# Results for point defects in crystals that contain aluminium: density of states near the Fermi level and substitution energy

Listed below are 15 point defects in crystals that contain aluminium with their density of states near the Fermi level and substitution energy, as obtained from PBEsol calculations in VASP.

| crystal | crystal structure | defect | DOS within 0.4 eV of the Fermi level (states/eV per atom) | substitution energy (eV) |
|---|---|---|---|---|
| Ti2AlN | P6_3/mmc | W-doped, cell of 32 atoms | 0.43 | 1.9 |
| Zn3Al2Pt3 | Pm | Sn-doped, cell of 32 atoms | 0.29 | 1.7 |
| Al3CoNi2 | P-3m1 | Sn-doped, cell of 36 atoms | 0.58 | 1.4 |
| Al3Ni | Cmmm | Cd-doped, cell of 32 atoms | 0.43 | 0.9 |
| AlIr | CsCl type | Mn-doped, cell of 32 atoms | 0.18 | 0.8 |
| NbAl3 | I4/mmm | Ge-doped, cell of 36 atoms | 0.19 | 0.4 |
| Al2Ni | CdI2 type | Zn-doped, cell of 27 atoms | 0.44 | 0.4 |
| Cr2AlC | P6_3/mmc | Zn-doped, cell of 32 atoms | 0.83 | 0.4 |
| TaAlRu2 | P4/mmm | Pt-doped, cell of 32 atoms | 0.37 | 0.4 |
| Al3Cu2 | I4/mmm | Ge-doped, cell of 25 atoms | 0.32 | 0.3 |
| Ti2NbAl9 | C2/m | Sn-doped, cell of 36 atoms | 0.34 | 0.3 |
| Ti3Al5Co4 | Pm | Hf-doped, cell of 24 atoms | 0.76 | 0.2 |
| Al7Ga | Cmmm | Zn-doped, cell of 32 atoms | 0.40 | 0.1 |
| Li9Al4 | C2/m | Ge-doped, cell of 26 atoms | 0.24 | -0.7 |
| Al3CuPt | P3m1 | Ni-doped, cell of 30 atoms | 0.20 | -1.1 |

Among the listed crystals, the density of states near the Fermi level of Zn-doped Cr2AlC is highest and that of Mn-doped AlIr is lowest, with 0.83 states/eV per atom and 0.18 states/eV per atom respectively. The substitution energy and the density of states near the Fermi level appear to be unrelated for the crystals listed here.

The defects are neutral, and their energies are given for atoms exchanged with the pure elements.